Crystals of space group P4/nmm that contain bismuth compared by mean nearest-neighbour distance and density of states near the Fermi level

For this comparison I took 10 crystals of space group P4/nmm that contain bismuth and calculated their mean nearest-neighbour distance and density of states near the Fermi level with PBEsol, using GPAW.

```
crystal,mean nearest-neighbour distance (Å),DOS within 0.2 eV of the Fermi level (states/eV per atom)
Na2ScBiSb,3.038,0.8
MnCdBi2,2.988,0.7
Bi,3.223,0.6
InBiTeO,2.732,0.4
CuAuBi,2.704,0.4
CaMnBi2,3.001,0.3
LiLaBi2,3.061,0.3
InBi,3.103,0.3
BaMgBiCl,2.730,0.3
In2BiF,2.776,0.3
```

If I sort the table by mean nearest-neighbour distance, Bi comes out on top at 3.223 Å and CuAuBi at the bottom at 2.704 Å. I looked for a link between the density of states near the Fermi level and the mean nearest-neighbour distance in these crystals and did not find a clear one.

Whether each of these crystals can be made is not something these calculations reveal, and some of them are known only on paper.